**A table of distance to the site's neighbours, substitution energy and density of states near the Fermi level for point defects in crystals that contain platinum**

This table gathers calculated values of distance to the site's neighbours, substitution energy and density of states near the Fermi level for 17 point defects in crystals that contain platinum. The calculations used PBEsol and were run in VASP.

| crystal | crystal structure | defect | mean distance to neighbours (Å) | substitution energy (eV) | DOS within 0.4 eV of the Fermi level (states/eV per atom) |
|---|---|---|---|---|---|
| PtBiSb | R3 | Si-doped, cell of 24 atoms | 2.537 | 0.348 | 0.3 |
| Al3CuPt | P3m1 | Co-doped, cell of 30 atoms | 2.593 | -1.075 | 0.2 |
| NiPt4Mo2Si5 | Pm | Ge-doped, cell of 24 atoms | 2.602 | 0.508 | 0.5 |
| Al2PtRu | Heusler | Au-doped, cell of 32 atoms | 2.637 | 1.961 | 0.4 |
| Pt2Si | I4/mmm | Ni-doped, cell of 24 atoms | 2.645 | 0.471 | 0.3 |
| Ti3PtSi4 | Pm | Zr-doped, cell of 32 atoms | 2.662 | -0.002 | 0.6 |
| TiPt6Si2 | P-6 | Zn-doped, cell of 27 atoms | 2.663 | 0.408 | 0.3 |
| Pt2SiGe | Pmn2_1 | Ga-doped, cell of 32 atoms | 2.674 | -0.656 | 0.2 |
| PtSi | Pnma | As-doped, cell of 32 atoms | 2.679 | 1.271 | 0.3 |
| LiPt7 | Fm-3m | Ni-doped, cell of 32 atoms | 2.701 | 0.208 | 1.0 |
| PtRu | P4/mmm | Ir-doped, −1.6% biaxial strain in the (001) plane, cell of 32 atoms | 2.711 | 0.066 | 1.3 |
| Al4Ni3Pt | Cmmm | Ir-doped, cell of 32 atoms | 2.712 | 0.189 | 0.4 |
| MnPt3 | Cu3Au type | Al-doped, cell of 32 atoms | 2.736 | -1.545 | 0.8 |
| PtGe2 | Pnnm | Bi-doped, cell of 24 atoms | 2.744 | 0.513 | 0.3 |
| PdPtTe4 | P-3m1 | Br-doped, cell of 24 atoms | 2.752 | 0.435 | 0.5 |
| InPt5P | P4/mmm | Zn-doped, cell of 28 atoms | 2.792 | 0.143 | 0.2 |
| PtBi | NiAs type | Pb-doped, cell of 32 atoms | 2.866 | 0.043 | 0.5 |

Among these crystals, Pb-doped PtBi has the largest distance to the site's neighbours (2.866 Å) and Si-doped PtBiSb the smallest (2.537 Å). In this table, the distance to the site's neighbours and the density of states near the Fermi level show no clear relation. For Ni-doped LiPt7 and Ir-doped Al4Ni3Pt, the distance to the site's neighbours is almost the same (2.701 Å and 2.712 Å), while the density of states near the Fermi level differs markedly (1.0 states/eV per atom and 0.4 states/eV per atom).